This page collects calculated electron affinity, ionisation energy and minimum direct gap for 14 films that contain silicon. The calculations used PBEsol as implemented in Quantum ESPRESSO.

| crystal | crystal structure | film | electron affinity (eV) | ionisation energy (eV) | minimum direct gap (eV) |
|---|---|---|---|---|---|
| SrCaSi(001) | Pnma | 13.5 Å | 2.23 | 2.529 | 0.30 |
| ZrSiC2(10-10) | P6_3mc | 8.5 Å | 2.95 | 3.174 | 0.46 |
| Si3GeC2(100) | Imm2 | 9.4 Å | 4.81 | 5.315 | 0.51 |
| SnGeSiC(11-20) | P3m1 | 3.7 Å | 4.09 | 4.842 | 0.77 |
| Si5Sn(11-20) | P3m1 | 7.9 Å, H-capped | 3.58 | 4.669 | 1.09 |
| SiSn(11-20) | P3m1 | 8.5 Å, H-capped | 3.44 | 4.592 | 1.16 |
| Si2GeN4(010) | P2_1/m | 6.0 Å | 4.55 | 6.231 | 1.68 |
| Al2Ga2SiO8(001) | C2/m | 7.4 Å | 4.99 | 6.676 | 1.70 |
| Si2GeSn(11-20) | R3m | 4.1 Å, H-capped | 3.06 | 4.992 | 1.93 |
| Si5Ge(100) | I-4m2 | 3.9 Å, H-capped | 3.02 | 5.039 | 2.02 |
| ZrSiN2F2(010) | Fdd2 | 9.8 Å | 3.33 | 6.175 | 2.85 |
| SiO2(0001) | P3_221 | 12.7 Å | 4.58 | 8.356 | 3.83 |
| ZrSiO4(001) | – | 8 Å, O at the surface | 3.30 | 7.431 | 4.21 |
| Al2Si2O7(001) | – | 9 Å, Al at the surface | 2.21 | 6.976 | 4.82 |

There is a general tendency for the minimum direct gap to be larger in crystals where the ionisation energy is higher. Compare Si3GeC2(100) and SiSn(11-20): the ionisation energy of Si3GeC2(100) is higher (5.315 eV against 4.592 eV), while its minimum direct gap of 0.51 eV is smaller than the 1.16 eV of SiSn(11-20). A further case is Si2GeN4(010) against Si5Ge(100): ionisation energy of 6.231 eV for Si2GeN4(010) and 5.039 eV for Si5Ge(100), so Si2GeN4(010) has the higher ionisation energy, whereas the minimum direct gap of Si2GeN4(010) is smaller (1.68 eV against 2.02 eV).